## Young's modulus, formation energy and transverse speed of sound of crystals that contain cerium: calculated values

For 6 crystals that contain cerium, the Young's modulus, formation energy and transverse speed of sound given here were obtained from calculations with PBEsol, performed in the unnamed code.

| crystal | Young's modulus (GPa) | formation energy (eV/atom) | transverse speed of sound (km/s) |
|---|---|---|---|
| Ce2GdO3 (P-3m1) | 229 | -2.951 | 3.1 |
| Ce3HfO8 (C2/m) | 225 | -3.470 | 3.3 |
| Ce3ZrO8 (P4/mmm) | 222 | -3.466 | 3.4 |
| Ce3ZrO8 (Pm-3m) | 223 | -3.465 | 3.5 |
| CeNiAs (P6_3/mmc) | 140 | -1.007 | 2.6 |
| Ce3SnO8 (C2/m) | 166 | -2.946 | 2.9 |

Crystals with a higher transverse speed of sound generally have a lower formation energy, although the relation is not strict. One deviation concerns Ce3ZrO8 (Pm-3m) and Ce3HfO8. The transverse speed of sound is higher for Ce3ZrO8 (Pm-3m), at 3.5 km/s against 3.3 km/s, but the formation energy of Ce3ZrO8 (Pm-3m), -3.465 eV/atom, is higher than that of Ce3HfO8, -3.470 eV/atom. Of all the entries, CeNiAs shows the highest formation energy (-1.007 eV/atom), while Ce3HfO8 shows the lowest formation energy (-3.470 eV/atom).